Crystals of space group P-43m that contain lead: calculated density and lattice parameter a

Using GPAW with PBEsol, I obtained density and lattice parameter a for 6 crystals of space group P-43m that contain lead. These are listed in the table.

| crystal | density (g/cm³) | a (Å) |
|---|---|---|
| Si3PbC4 | 5.895 | 4.5729 |
| Li3GaPbTe4 | 4.893 | 6.4970 |
| SiGe4Pb3 | 6.835 | 6.1127 |
| Ge4SnPb3 | 6.984 | 6.2582 |
| GeSn3Pb4 | 7.234 | 6.6089 |
| GePb7 | 8.257 | 6.7408 |

I find the largest lattice parameter a for GePb7 (6.7408 Å) and the smallest for Si3PbC4 (4.5729 Å). In most cases I see a larger lattice parameter a go along with a higher density. SiGe4Pb3 and Li3GaPbTe4 are an exception. SiGe4Pb3 has the higher density (6.835 g/cm³ against 4.893 g/cm³). Yet its lattice parameter a is smaller, at 6.1127 Å against 6.4970 Å.